## Calculated electron affinity and band gap of films with (110) faces

Listed here are 9 films with (110) faces with their electron affinity and band gap. All values were calculated with PBEsol in GPAW.

```
crystal         crystal structure                     film  electron affinity (eV)  band gap (eV)
Cs2RbI3(110)               I4/mmm                   15.1 Å                     1.6           3.89
MgTe2(110)                   Pa-3                    9.9 Å                     3.9           1.00
Na2ZnGeO4(110)             C222_1                   10.9 Å                     2.8           2.68
SnO2(110)                  rutile                    6.7 Å                     6.6           1.20
Hg5Te3Se2(110)                  –  12 Å, Se at the surface                     4.8           0.26
CaHF(110)            half-Heusler                   11.5 Å                     0.9           3.95
HfTiSe4(110)             I4_1/amd                    6.2 Å                     5.1           0.89
C(110)                    diamond         15.1 Å, H-capped                     0.9           2.02
RuS2(110)                    Pa-3                    3.9 Å                     4.7           0.15
```

In general, a larger band gap goes with a smaller electron affinity in this table, though not in every case. This does not hold for SnO2(110) and RuS2(110). The band gap of SnO2(110) is larger (1.20 eV against 0.15 eV), while its electron affinity is larger (6.6 eV against 4.7 eV).